Results for crystals of space group P3m1: density and mean nearest-neighbour distance

This table holds calculated density and mean nearest-neighbour distance for 14 crystals of space group P3m1. The calculations used PET-OMAD-S and were run in UPET. Unlike the other columns, the mean atomic mass follows from the formula alone and needs no calculation.

```
crystal,mean atomic mass (u),density (g/cm³),mean nearest-neighbour distance (Å)
Ta2WMoN4,87.2,14.1,2.1658
Cu2AgIr,106.8,13.1,2.5736
HfTi2W3N6,75.8,12.5,2.1594
In2AgAuPd2,124.6,12.2,2.7682
Zn3Hg3Te5Se,126.2,6.9,2.6569
Cu2AuI3,117.5,6.9,2.5916
GaIn3Sb4,112.7,5.7,2.7562
Ga2In4Sb5As,106.9,5.6,2.6879
In6As5P,91.2,5.5,2.6128
Y3GaN4,49.1,5.1,2.1697
ZnCdSeS,72.2,5.1,2.4411
ScGa2B3As6,55.5,5.1,2.2215
Sc3Ga2InN6,39.4,4.9,2.0219
Zn2BeSeS2,47.1,4.2,2.2300
```

Of the crystals in the table, In2AgAuPd2 has the largest mean nearest-neighbour distance, at 2.7682 Å, and Sc3Ga2InN6 has the smallest mean nearest-neighbour distance, at 2.0219 Å. The mean nearest-neighbour distance and the mean atomic mass tend to move together in this set: crystals with a larger mean nearest-neighbour distance usually have a higher mean atomic mass.

Against this trend, Zn2BeSeS2 has a mean atomic mass of 47.1 u, which is lower than the 75.8 u of HfTi2W3N6, although its mean nearest-neighbour distance of 2.2300 Å is larger than the 2.1594 Å of HfTi2W3N6. Ta2WMoN4 and Y3GaN4 have nearly the same mean nearest-neighbour distance (2.1658 Å and 2.1697 Å) but clearly different values of the mean atomic mass (87.2 u and 49.1 u).

These results say nothing about whether every crystal here can be made. Some are known only from calculations.